Computed lattice parameter c, density of states near the Fermi level, density and mean nearest-neighbour distance of selected crystals of space group P-62m that contain rhodium

We report calculated lattice parameter c, density of states near the Fermi level, density and mean nearest-neighbour distance for 6 crystals of space group P-62m that contain rhodium. Calculations used PBEsol in the unnamed plane-wave code.

| crystal | c (Å) | DOS within 0.2 eV of the Fermi level (states/eV per atom) | density (g/cm³) | mean nearest-neighbour distance (Å) |
|---|---|---|---|---|
| Zr3Al3PdRh2 | 3.43 | 0.511 | 7.25 | 2.65 |
| ScRhGe | 3.80 | 0.412 | 7.60 | 2.59 |
| Zr3Al3Cu2Rh | 4.01 | 0.804 | 6.55 | 2.59 |
| ThGaRh | 4.08 | 0.626 | 11.35 | 2.77 |
| ThAlRh | 4.14 | 0.635 | 10.02 | 2.78 |
| Rh5Mo | 4.31 | 1.115 | 12.32 | 2.66 |

A higher density is mostly accompanied by a larger lattice parameter c. For Zr3Al3PdRh2 and Zr3Al3Cu2Rh the trend does not hold: Zr3Al3PdRh2 has the higher density (7.25 g/cm³, 6.55 g/cm³ for Zr3Al3Cu2Rh), and its lattice parameter c of 3.43 Å is smaller than the 4.01 Å of Zr3Al3Cu2Rh.